Calculations with r2SCAN in GPAW give the formation energies of the 13 crystals of space group P3m1 listed here. The mean atomic mass follows from the formula alone and does not come from the calculations.

```
crystal	mean atomic mass (u)	formation energy (eV/atom)
Zr3Nb3C4	60.04	-0.6597
TiAl	37.42	-0.1090
TiNb2MoN4	48.21	-1.1538
ZnCdSeS	72.21	-0.8187
Nb3Al3C4	40.77	0.0135
ZnHg2SeS2	101.61	-0.4383
HfTa3Al2C2	99.92	-0.6684
TiTa2Nb3N6	64.38	-1.3781
GeSnC	67.78	1.5116
Al4Tl4SbAs3P4	87.24	-0.1877
Ge11C	67.58	0.2353
TaNbMo2C2	81.63	-0.4263
Ta4GeSnC4	96.32	0.0678
```

In this table, the formation energy and the mean atomic mass show no clear relation to each other. Zr3Nb3C4 and HfTa3Al2C2 have nearly the same formation energy (−0.6597 eV/atom and −0.6684 eV/atom) but clearly different values of the mean atomic mass: 60.04 u and 99.92 u.